**Exercise on crystals of space group I4mm: formation energy and bulk modulus**

We start from 10 crystals of space group I4mm. For each of them the table gives the formation energy and bulk modulus, calculated at the MACE-MPA-0 level with MACE.

| crystal | formation energy (eV/atom) | bulk modulus (GPa) |
|---|---|---|
| SrPBr | -0.882 | 16 |
| InCu2Au2Sb | -0.065 | 81 |
| La4Zn8As3PC4 | -0.245 | 83 |
| BaFe2SbP | -0.496 | 95 |
| LuCo2SiGe | -0.694 | 141 |
| CoIrRuSi6 | -0.420 | 171 |
| CoNiPd | 0.033 | 186 |
| Al2CoRu | -0.638 | 190 |
| Au6Pt6W3Mo | 0.289 | 199 |
| ZrNbVN3 | -1.223 | 275 |

Sorting the crystals by bulk modulus does not bring any order into the formation energy. The bulk modulus is highest for ZrNbVN3, at 275 GPa, and lowest for SrPBr, at 16 GPa. Among the crystals that contain phosphorus, 3 in number, the bulk modulus averages 65 GPa. The other crystals average 178 GPa.